**A table of surface energy, density of states near the Fermi level and net spin moment per atom for films with (001) faces**

Below are the surface energy, density of states near the Fermi level and net spin moment per atom of 11 films with (001) faces. They come from PBE calculations in the unnamed plane-wave code.

```
crystal       crystal structure    film  surface energy (J/m²)  DOS within 0.2 eV of the Fermi level (states/eV per atom)  net moment per atom (μB)
FeNi2(001)               I4/mmm  15.9 Å                  2.112                                                      0.884                     1.312
Fe(001)                     bcc  18.4 Å                  2.576                                                      1.067                     2.360
FeNi(001)                  Cccm   3.7 Å                  2.254                                                      1.239                     1.800
Fe3Ni2(001)                C2/m  11.0 Å                  2.297                                                      0.952                     1.869
CrCoSi2(001)               P2_1  13.7 Å                  2.099                                                      0.654                     0.335
Cr3Te4(001)                C2/m  18.4 Å                  0.783                                                      0.415                     1.429
GaMo4S8(001)              F-43m   9.8 Å                  0.367                                                      0.308                     0.064
VO2(001)                   C2/m  18.5 Å                  0.359                                                      0.431                     0.333
FeSb2(001)                 Pnnm   8.3 Å                  0.964                                                      0.917                     0.552
Mn2SiGe(001)               P2_1  13.8 Å                  1.803                                                      0.723                     0.741
Fe3Ni4(001)                C2/m   5.8 Å                  2.112                                                      1.070                     1.569
```

The surface energy largely follows the density of states near the Fermi level. Crystals with a higher density of states near the Fermi level mostly show a higher surface energy. FeNi(001) and Fe(001) go against this trend. The density of states near the Fermi level of FeNi(001) is higher (1.239 states/eV per atom against 1.067 states/eV per atom). Yet its surface energy is lower: 2.254 J/m² against 2.576 J/m². Likewise, FeSb2(001) has a higher density of states near the Fermi level than CrCoSi2(001) (0.917 states/eV per atom vs. 0.654 states/eV per atom) but a lower surface energy (0.964 J/m² vs. 2.099 J/m²). The mean density of states near the Fermi level is 1.022 states/eV per atom among the 6 crystals that contain iron and 0.506 states/eV per atom among the remaining ones. FeNi(001) has the highest density of states near the Fermi level, 1.239 states/eV per atom. GaMo4S8(001) has the lowest density of states near the Fermi level, 0.308 states/eV per atom.